Below are 19 crystals of three elements. Their volume per atom and formation energy come from calculations with PBEsol, run in VASP 6.6.1.

```
crystal    structure  volume per atom (Å³)  formation energy (eV/atom)
ScAl2N3         Immm                  9.36                       -1.53
CdNi3O4         C2/m                  9.85                       -0.67
Nb2CN           Imma                 10.79                       -0.95
Al5Ga3N8          Pm                 10.80                       -1.18
Co3PtSi4        Amm2                 11.76                       -0.55
ZrHf2C3       I4/mmm                 12.38                       -1.00
TaRhIr2       P4/mmm                 14.52                       -0.68
Sn2SO5          C2/m                 14.60                       -1.44
ZnPdP4            Pc                 16.69                       -0.25
Ag3Pd3Sn2      P-6m2                 16.75                       -0.27
Zr2SnC      P6_3/mmc                 17.60                       -0.89
CoAuSn2         Pmma                 19.18                       -0.16
Cd5TeS4         R-3m                 21.12                       -0.46
Y2SiGe          Amm2                 21.51                       -0.94
Ca2AuP       Heusler                 21.89                       -0.92
Pt2WTe6         C2/m                 25.01                       -0.13
HgCdSe2       P6_3mc                 28.65                       -0.37
Al3In2Sb5       Imm2                 31.32                       -0.09
Tl5BiSb4          Cm                 37.49                        0.19
```

The volume per atom and the formation energy tend to move together. A crystal with a larger volume per atom usually has a higher formation energy as well. The tendency does not hold everywhere. Take Sn2SO5 and CdNi3O4. The volume per atom of Sn2SO5 is 14.60 Å³ and that of CdNi3O4 is 9.85 Å³, so Sn2SO5 has the larger volume per atom. Even so, the formation energy of Sn2SO5 is lower than that of CdNi3O4, -1.44 eV/atom compared with -0.67 eV/atom. Ca2AuP and ZnPdP4 also go against the tendency. With 21.89 Å³, the volume per atom of Ca2AuP is larger than the 16.69 Å³ of ZnPdP4. Its formation energy, however, is lower, at -0.92 eV/atom compared with -0.25 eV/atom. Averaged over the 3 crystals that contain nitrogen, the formation energy is -1.22 eV/atom. Averaged over all other crystals, it is -0.54 eV/atom. TaRhIr2 and Sn2SO5 have nearly the same volume per atom, 14.52 Å³ and 14.60 Å³. Their values of formation energy, however, differ clearly: -0.68 eV/atom against -1.44 eV/atom.